### Record of mean nearest-neighbour distance and minimum direct gap for crystals of space group R-3m

The table below lists the mean nearest-neighbour distance and minimum direct gap of 17 crystals of space group R-3m, all calculated with SCAN in VASP.

```
crystal     mean nearest-neighbour distance (Å)  minimum direct gap (eV)
CaCN2                                    1.5334                      4.7
B6O                                      1.5724                      2.1
AlCuO2                                   1.8705                      2.8
Al4C3                                    1.9577                      2.3
ScAuO2                                   2.0497                      2.0
NaTaN2                                   2.1968                      2.2
NaNbN2                                   2.2142                      1.4
MgZrN2                                   2.2357                      2.5
ScInN2                                   2.2719                      3.0
Ti2InFe4As                               2.4278                      0.4
ScAuSe2                                  2.4574                      1.8
RbBiO2                                   2.5545                      1.8
InAgS2                                   2.6765                      0.4
K4ZnP2                                   2.8191                      1.4
RbBiS2                                   2.9722                      1.9
Pb8TeSeS6                                3.0015                      0.6
RbBiSe2                                  3.0901                      1.6
```

In most cases, a crystal with a larger mean nearest-neighbour distance showed a smaller minimum direct gap. ScInN2 and B6O were one exception. Although ScInN2 had the larger mean nearest-neighbour distance (2.2719 Å, against 1.5724 Å for B6O), its minimum direct gap of 3.0 eV was larger than the 2.1 eV of B6O. Averaged over the 3 crystals that contain sulfur, the minimum direct gap was 1.0 eV, against 2.1 eV for the rest.